This table holds 11 crystals that contain phosphorus. For each one it gives the minimum direct gap, formation energy, volume per atom and density, as calculated with PBE in Quantum ESPRESSO.

```
crystal             minimum direct gap (eV)  formation energy (eV/atom)  volume per atom (Å³)  density (g/cm³)
Sc4PClO4 (C2/m)                        1.07                       -2.83                 16.55             3.11
K2Zn3P2Cl2 (Ima2)                      2.23                       -0.80                 28.05             2.68
K2Zn3P2I2 (Ima2)                       2.48                       -0.65                 30.29             3.59
AlGa4P5 (Imm2)                         1.77                       -0.47                 20.84             3.67
Al4Ga2As4PN (C222)                     0.31                       -0.47                 20.32             4.03
Al3SbP2 (Imm2)                         0.77                       -0.44                 23.56             3.11
Al4SbAs2P (Pm)                         0.71                       -0.41                 24.36             3.50
Ga5As4P (R3m)                          0.36                       -0.36                 23.14             4.87
AlGa2B2P5 (R3m)                        0.74                       -0.22                 17.08             3.33
PdPBr (P2_12_12_1)                     0.32                       -0.18                 21.85             5.51
GaSbAsP (R3m)                          0.55                       -0.02                 29.32             4.21
```

Crystals with a larger minimum direct gap mostly have a lower density. There are exceptions. Among the departures from this tendency is K2Zn3P2I2. Its minimum direct gap of 2.48 eV exceeds the 0.77 eV of Al3SbP2, whereas its density (3.59 g/cm³) is higher than the 3.11 g/cm³ found for Al3SbP2. Of all crystals here, K2Zn3P2I2 has the largest minimum direct gap. Its value is 2.48 eV. The smallest minimum direct gap belongs to Al4Ga2As4PN, with 0.31 eV. Not every crystal here may be possible to make. Calculations of this kind cannot tell, and some are known only on paper.